Films with (100) faces that contain oxygen, calculated ionisation energy, band gap and electron affinity

The table lists the ionisation energy, band gap and electron affinity of 9 films with (100) faces that contain oxygen, calculated with LDA in GPAW. Geometries come from a prior relaxation with r2SCAN.

```
crystal,crystal structure,film,ionisation energy (eV),band gap (eV),electron affinity (eV)
GeO2(100),rutile,4.4 Å,8.9,2.63,6.26
HfSnO4(100),Cmmm,6.8 Å,8.0,1.77,6.25
GeSnO4(100),P-42_1m,9.2 Å,8.0,1.47,6.54
ZrO2(100),P4_2/mnm,9.7 Å,7.8,3.85,3.98
Li2SO4(100),P2_1/c,8.1 Å,7.4,5.90,1.49
Ga2O3(100),C2/m,17.9 Å,7.3,2.15,5.17
SiO2(100),P4_12_12,10.1 Å,6.7,2.57,4.16
LiGaO2(100),Pna2_1,8.1 Å,6.0,1.94,4.06
ZnSn2O3(100),C2/m,8.9 Å,5.1,1.92,3.22
```

The ionisation energy ranges from 5.1 eV for ZnSn2O3(100) to 8.9 eV for GeO2(100). Where the electron affinity is larger, the ionisation energy is mostly higher as well. The tendency fails for LiGaO2(100) compared with Li2SO4(100): electron affinity 4.06 eV against 1.49 eV, yet ionisation energy 6.0 eV against 7.4 eV, so its ionisation energy is lower despite its larger electron affinity.